Here we have 15 crystals that contain arsenic, and the table gives their Debye temperature and density as we calculate them with GFN1-xTB in tblite 0.8.0.

| crystal | structure | elastic Debye temperature (K) | density (g/cm³) |
|---|---|---|---|
| Al4AsP3 | Cm | 435 | 2.7 |
| Al3Ga4As7 | R3m | 293 | 4.6 |
| Al4GaAs5 | Imm2 | 309 | 4.1 |
| Al3AsP2 | Cm | 419 | 2.8 |
| Al4SbAsP2 | Pmm2 | 340 | 3.4 |
| AlAs | zinc blende | 318 | 3.9 |
| B4AsP3 | P-43m | 867 | 3.6 |
| In3AsP2 | P6_3mc | 232 | 4.9 |
| Ga7SbAs5P | R3m | 267 | 4.9 |
| Al7AsP6 | R3m | 457 | 2.5 |
| In3AsP2 | C222 | 230 | 4.9 |
| Al4AsP3 | P-43m | 437 | 2.7 |
| Al5InAsP5 | R3 | 387 | 3.0 |
| In6SbAsP4 | C222 | 197 | 5.0 |
| AlGa4SbAs4 | I-4m2 | 264 | 4.9 |

The Debye temperature runs from 197 K for In6SbAsP4 up to 867 K for B4AsP3. If we compare any two crystals, the one with the higher Debye temperature most often has the lower density. One exception shows up with B4AsP3 and Al4AsP3 (Cm): B4AsP3 has the higher Debye temperature (867 K against 435 K), and still its density is higher, 3.6 g/cm³ against 2.7 g/cm³.